Table of minimum direct gap and ionisation energy: films that contain oxygen

Calculated values of minimum direct gap and ionisation energy are given below for 11 films that contain oxygen. All calculations used revPBE and were run in SIESTA. The geometries used here are those obtained from an earlier relaxation with PBEsol.

```
crystal         crystal structure                   film  minimum direct gap (eV)  ionisation energy (eV)
SiO2(10-10)                     –  7 Å, O at the surface                     2.04                    7.28
LuYO3(11-20)                 P3m1                  3.6 Å                     3.42                    4.28
ZrZnO3(11-20)                 R3c                  7.9 Å                     3.51                    6.03
HfO2(100)                P4_2/nmc                  5.3 Å                     2.75                    4.31
Lu2Si2O7(110)                C2/m                 15.8 Å                     4.42                    6.34
InCuO2(11-20)                R-3m                  6.6 Å                     0.44                    4.41
ZrTiO4(100)                  C2/m                 10.1 Å                     2.11                    5.52
La2MgTiO6(010)             P2_1/c                 11.1 Å                     3.05                    5.50
Na2LiN3O6(010)               Imm2                 10.3 Å                     2.49                    4.93
HfSiO4(100)                Pmn2_1                  8.9 Å                     3.24                    5.37
Sc2O3(0001)                  R-3c                  4.7 Å                     3.18                    3.62
```

The minimum direct gap and the ionisation energy do not appear to be related in any consistent way here.